### Data set: band gaps of crystals of space group Cm that contain phosphorus

What follows is a table of band gaps for 17 crystals of space group Cm that contain phosphorus, computed with GPAW at the LDA level. The mean atomic mass is included for reference and comes from the formula, not from the calculations. As is usual for LDA, the calculated band gaps tend to fall below the measured ones.

```
crystal       band gap (eV)  mean atomic mass (u)
Al6AsP5               1.374                  32.6
Al3GaAsP3             1.367                  39.8
Ga4AsP3               1.325                  55.8
Al6As5P               1.310                  47.3
Al3Ga2As2P3           1.210                  46.3
Al3In3SbP5            1.204                  58.5
AlBP2                 1.077                  24.9
B2PN                  1.042                  16.7
B4AsP3                0.822                  26.4
AlIn4As2P3            0.380                  72.9
LiPSe2                0.199                  49.0
AlIn4Sb2P3            0.000                  82.3
TaCrWAsP2             0.000                  92.3
Ta2W2Mo2As5P          0.000                 110.6
TaNbAsP               0.000                  94.9
TaNbWAsP2             0.000                  99.1
TaNbP2                0.000                  84.0
```

In general, the band gap runs against the mean atomic mass: where the mean atomic mass is higher, the band gap is usually smaller. An example that runs the other way is Ga4AsP3, whose mean atomic mass of 55.8 u is higher than the 26.4 u of B4AsP3, while its band gap, 1.325 eV, is larger than the 0.822 eV found for B4AsP3. A further exception is Al3GaAsP3, which has a higher mean atomic mass than B2PN (39.8 u against 16.7 u), yet its band gap, at 1.367 eV, is larger than that of B2PN, which is 1.042 eV. Taken together, the 5 crystals in the table that contain tantalum reach a mean band gap of 0.000 eV, while the others average 0.943 eV.